## Sheets that contain sulfur: ionisation energy and band gap

Here are ionisation energy and band gap for 6 sheets that contain sulfur. The calculations used PBE0@PBE and were carried out in GPAW. The input structures had been relaxed with r2SCAN+D3(BJ).

```
crystal          form  ionisation energy (eV)  band gap (eV)
Pd3P2S8  single layer                    7.75           3.71
GaS          4 layers                    6.55           3.19
W3MoS8   single layer                    6.39           3.07
HfS3         2 layers                    6.82           2.73
ZrSn3S8      2 layers                    7.59           2.47
Sn2Se3S      2 layers                    6.87           2.16
```

Knowing the ionisation energy of a crystal here says little about its band gap. The band gap ranges from 2.16 eV for Sn2Se3S to 3.71 eV for Pd3P2S8.